I calculated the density of states near the Fermi level, mean nearest-neighbour distance and density of 11 crystals of space group Pmmm with PBEsol in VASP and list the results in the table below. The mean atomic mass is taken from the formula of each crystal and does not come from the computations.

```
crystal      mean atomic mass (u)  DOS within 0.2 eV of the Fermi level (states/eV per atom)  mean nearest-neighbour distance (Å)  density (g/cm³)
ScNbGa2                        69                                                        0.6                               2.8080              6.8
NiCuPdSb                       88                                                        0.7                               2.6565             10.3
Ti3NbSi2Ge2                    55                                                        0.6                               2.5955              6.0
MnFeNiPd                       69                                                        1.1                               2.5800              9.3
Ta4Si3Ge                      110                                                        0.4                               2.5798             11.7
Pd2Pt2GeSn                    132                                                        0.3                               2.5332             12.5
ZrHf3C4                        84                                                        0.1                               2.3048             11.3
ZnSnB4                         38                                                        0.2                               2.0387              6.0
YNbB4                          38                                                        0.1                               2.0331              6.1
ZnInB4                         37                                                        0.2                               2.0221              6.2
MgHfB4                         41                                                        0.2                               2.0174              7.1
```

The 4 crystals that contain boron have a mean density of 6.3 g/cm³, against 9.7 g/cm³ for the rest. I observe a tendency for the density to increase along with the mean atomic mass, with some exceptions. Compare Ti3NbSi2Ge2 and ZnInB4. The mean atomic mass of Ti3NbSi2Ge2 is higher (55 u against 37 u), but its density is lower (6.0 g/cm³ against 6.2 g/cm³), contrary to the tendency. I find Ti3NbSi2Ge2 less dense than ZnInB4 despite its heavier atoms. The reason is the volume per atom, 15.188 Å³ for Ti3NbSi2Ge2 against 10.029 Å³ for ZnInB4, since density is the mean atomic mass divided by that volume.